Data set: crystals of space group I-4m2 and their volume per atom, formation energy and band gap

The volume per atom, formation energy and band gap of 10 crystals of space group I-4m2 are given below. These values come from calculations with PBE+D3 in CP2K 2026.2.

```
crystal,volume per atom (Å³),formation energy (eV/atom),band gap (eV)
Ca4SbBr2N,26.68,-1.4240,1.536
MgCd2Se3,28.15,-0.8133,1.107
Al2GaP2N,16.45,-0.6359,0.378
LaGa3Ag,20.42,-0.5772,0.000
Cd2HgTe2Se,33.08,-0.4515,0.000
Al3Ga4As6P,22.98,-0.4465,0.920
AlGa2SbAs2,25.35,-0.3179,0.215
CdHg2Te3,35.44,-0.3127,0.000
Al2SbP2N,18.44,-0.2621,0.000
Zn4SbBr2N,19.85,-0.0651,0.000
```

- The largest volume per atom in the table belongs to CdHg2Te3, at 35.44 Å³. The smallest belongs to Al2GaP2N, at 16.45 Å³.
- We look for a trend between the volume per atom and the formation energy. This table shows none.
- Some crystals here contain cadmium, namely 3 of them. Their volume per atom averages 32.22 Å³. The rest average 21.45 Å³.

We note that PBE+D3 usually underestimates band gaps compared with measurement. Calculations of this kind do not tell us whether all of these crystals can be made. Some of them exist only on paper.